Exercise: mean nearest-neighbour distance and minimum direct gap for a set of crystals that contain nitrogen

The values in the table were not taken from experiment but calculated with optB88-vdW in VASP: they gave the mean nearest-neighbour distance and minimum direct gap of 11 crystals that contain nitrogen. The mean atomic mass in the table was not a result of the calculations but followed directly from the formula.

| crystal | structure | mean atomic mass (u) | mean nearest-neighbour distance (Å) | minimum direct gap (eV) |
|---|---|---|---|---|
| LiPN2 | I-42d | 16.48 | 1.759 | 4.75 |
| GaN | P-6m2 | 41.87 | 1.862 | 1.57 |
| YScInN3 | P3m1 | 48.45 | 2.326 | 2.08 |
| Ca2ZnN2 | I4/mmm | 34.71 | 2.060 | 1.02 |
| ScGaN2 | R-3m | 35.67 | 2.182 | 2.71 |
| BN | P6_3/mmc | 12.41 | 1.449 | 3.61 |
| YGaN2 | R-3m | 46.66 | 2.272 | 1.76 |
| ScInN2 | R-3m | 46.95 | 2.282 | 2.36 |
| YN | P6_3/mmc | 51.46 | 2.319 | 1.02 |
| YN | rock salt | 51.46 | 2.447 | 0.64 |
| Sr2ZnN2 | I4/mmm | 53.73 | 2.124 | 0.77 |

Crystals with a higher mean atomic mass mostly had a smaller minimum direct gap, though the tendency was not strict. Comparing ScInN2 with Ca2ZnN2 gave a counterexample. The mean atomic mass of ScInN2, 46.95 u, was higher than that of Ca2ZnN2, 34.71 u, whereas its minimum direct gap, 2.36 eV, was larger than the 1.02 eV found for Ca2ZnN2. The largest minimum direct gap in the table belonged to LiPN2, at 4.75 eV, while YN (rock salt) had the smallest minimum direct gap, at 0.64 eV.